### Current results on bulk modulus, density and mean nearest-neighbour distance for crystals of space group Cm

Below are the bulk modulus, density and mean nearest-neighbour distance for 11 crystals of space group Cm. I obtained every value from PET-OMat-S calculations run in UPET 0.3.1.

| crystal | bulk modulus (GPa) | density (g/cm³) | mean nearest-neighbour distance (Å) |
|---|---|---|---|
| Hg2SeS | 44.67 | 7.357 | 2.633 |
| Co4Ni2PtIrSi8 | 182.04 | 7.883 | 2.303 |
| Ge3Sn2Te4Se | 29.14 | 5.868 | 2.846 |
| AlGa2SbAs2 | 55.61 | 4.719 | 2.518 |
| Mg3Mn2CdO6 | 103.44 | 3.992 | 2.037 |
| TaSi4Ge5 | 69.02 | 4.754 | 2.429 |
| Ga3In4Sb4As3 | 43.97 | 5.340 | 2.639 |
| Ta2NbAsO10 | 134.10 | 6.185 | 1.880 |
| Be6TeSe5 | 69.49 | 4.381 | 2.254 |
| Ga3In3Sb5As | 41.21 | 5.343 | 2.683 |
| Zn3Cd3TeSe3S2 | 49.05 | 5.055 | 2.510 |

Broadly, a crystal with a higher bulk modulus has a smaller mean nearest-neighbour distance in these results. The trend fails for Co4Ni2PtIrSi8 and Mg3Mn2CdO6. Co4Ni2PtIrSi8 leads in bulk modulus, 182.04 GPa to 103.44 GPa, and yet its mean nearest-neighbour distance of 2.303 Å is larger than the 2.037 Å of Mg3Mn2CdO6. Co4Ni2PtIrSi8 comes out with the highest bulk modulus in the table, 182.04 GPa, while the lowest bulk modulus, 29.14 GPa, belongs to Ge3Sn2Te4Se. Among the crystals that contain selenium, 4 in all, the bulk modulus averages 48.09 GPa, against 89.91 GPa for the others.